**Exercise: lattice parameter a and formation energy across crystals of space group I4/mmm that contain nitrogen**

The table below lists the calculated lattice parameter a and formation energy of 9 crystals of space group I4/mmm that contain nitrogen, obtained with PW91 in SIESTA 5.4.2.

```
crystal      a (Å)  formation energy (eV/atom)
HfTi2N3       3.09                     −2.0183
HfNb2N3       3.16                     −1.5217
Zr2TiN3       3.19                     −1.9711
Zr2HfN3       3.24                     −2.0307
Sc2InN3       3.25                     −1.4291
Sc3In2N5      3.25                     −1.2465
YSc2N3        3.31                     −2.1235
Y2Sc3N5       3.33                     −2.0771
MgHf4ZnI2N6   4.49                     −1.3356
```

If the crystals are sorted by lattice parameter a, the formation energy column does not follow in any clear way. For Zr2HfN3 the lattice parameter a is 3.24 Å, for Sc2InN3 it is 3.25 Å, nearly equal. Their formation energy, however, is −2.0307 eV/atom and −1.4291 eV/atom respectively. At the top of the range stands MgHf4ZnI2N6, with a lattice parameter a of 4.49 Å. At the bottom stands HfTi2N3, with 3.09 Å.